Below, the minimum direct gaps of 8 crystals of space group P4/mmm that contain oxygen are shown. These values were obtained from BLYP calculations in SIESTA. Relaxation of the structures was done beforehand, with PBE. No calculation gives the mean atomic mass. It is read from the formula.

<table>
<tr><th>crystal</th><th>minimum direct gap (eV)</th><th>mean atomic mass (u)</th></tr>
<tr><td>NaSr2Ta3O10</td><td>2.480</td><td>56</td></tr>
<tr><td>La2YAlO6</td><td>1.982</td><td>49</td></tr>
<tr><td>SrZr2PbO6</td><td>3.079</td><td>57</td></tr>
<tr><td>NaTa3Zn2O10</td><td>0.615</td><td>54</td></tr>
<tr><td>NaLaZr2O6</td><td>3.359</td><td>44</td></tr>
<tr><td>NaMg2Ta3O10</td><td>2.156</td><td>48</td></tr>
<tr><td>NaCa2Ta3O10</td><td>2.610</td><td>50</td></tr>
<tr><td>Ba2HfTiO6</td><td>2.000</td><td>60</td></tr>
</table>

Of all entries, the minimum direct gap of NaLaZr2O6 is largest (3.359 eV). That of NaTa3Zn2O10 is smallest (0.615 eV). In this table, no clear relation is seen between minimum direct gap and mean atomic mass.